# Table of density, longitudinal speed of sound and elastic constant C44: crystals that contain iron

Below are density, longitudinal speed of sound and elastic constant C44 of 8 crystals that contain iron, all computed with PET-OMat-S in UPET.

```
crystal             density (g/cm³)  longitudinal speed of sound (km/s)  C44 (GPa)
LuYFe4 (F-43m)                8.758                                 3.8      46.87
YNbFe4 (F-43m)                7.744                                 4.8      53.73
TaFePb2O6 (P4/mmm)            9.395                                 5.3      64.25
MnFe3Ni3Pd (P4mm)             8.632                                 5.7     102.94
FeCo2Ni (I-4m2)               8.738                                 5.7     126.55
V7Fe6 (R-3m)                  7.267                                 6.0      58.93
La2AlFeO6 (P4/mmm)            6.696                                 6.4     114.97
FeCoP (P-62m)                 7.384                                 6.9     106.96
```

The density is highest for TaFePb2O6, at 9.395 g/cm³, and lowest for La2AlFeO6, at 6.696 g/cm³. A higher longitudinal speed of sound tends to go with a lower density. Compare FeCo2Ni with YNbFe4. With 5.7 km/s, FeCo2Ni has the higher longitudinal speed of sound (against 4.8 km/s), yet its density of 8.738 g/cm³ is higher than the 7.744 g/cm³ of YNbFe4.